For this entry we calculated the band gaps of 14 crystals that contain oxygen, using PBEsol as implemented in Elk. We did not relax the structures again here. They come from an earlier relaxation with LDA. The mean atomic mass column is taken from the formula, not from any of the runs.

```
crystal,structure,mean atomic mass (u),band gap (eV)
Al2CO,P-6m2,20.49,1.979
ScNbO4,P-4m2,33.64,1.830
CaZnO2,P3m1,34.36,1.651
ScGa2InO6,P-3m1,39.52,2.295
ZrO2,fluorite,41.07,3.370
LaNbO4,P-4m2,49.30,1.369
NaTaO3,cubic perovskite,50.39,2.351
CsLiO,P6_3/mmc,51.95,1.738
BaSrZrSnO6,F-43m,53.09,4.499
SrCaHf2O6,P4/mmm,58.07,3.717
Ba2ScTaO6,P4/mmm,59.66,1.052
Lu2MgO4,I4/mmm,62.61,3.368
In2CO,P-6m2,64.41,0.000
ScTaPb2O6,P4/mmm,73.63,1.956
```

- The band gap ranges from 0.000 eV for In2CO up to 4.499 eV for BaSrZrSnO6.
- Knowing the band gap of a crystal here does not tell you much about its mean atomic mass.
- Al2CO and ScTaPb2O6 have nearly the same band gap, 1.979 eV and 1.956 eV, but clearly different values of the mean atomic mass, 20.49 u and 73.63 u.

Whether all of these crystals can be made is not something these calculations reveal. Some of them exist only on paper.